For 6 crystals of space group C2/c, the table reports the maximum atomic spin moment and band gap as calculated with r2SCAN in VASP 6.6.1. The geometries rest on a prior relaxation with PBE, a different method from the one used for the values. The mean atomic mass listed here derives from the formula and needs no calculation.

```
crystal	max. spin moment of an atom (μB)	band gap (eV)	mean atomic mass (u)
CaNiSi2O6	1.713	3.1	25
CdNiSi2O6	1.719	2.7	32
Fe4B3	2.322	0.0	37
Co4B3	1.155	0.0	38
KFeSe2	2.776	0.0	63
RbFeTe2	3.316	0.7	99
```

- RbFeTe2 shows the largest maximum atomic spin moment in the table, at 3.316 μB, while Co4B3 shows the smallest maximum atomic spin moment, at 1.155 μB.
- Crystals with a larger maximum atomic spin moment tend to have a higher mean atomic mass as well, though not in every case.
- Against the trend, the mean atomic mass of CdNiSi2O6 is lower than that of Co4B3, 32 u against 38 u, although its maximum atomic spin moment is larger, 1.719 μB against 1.155 μB.
- Among the crystals that contain iron, 3 in number, the maximum atomic spin moment averages 2.805 μB. Among the rest it averages 1.529 μB.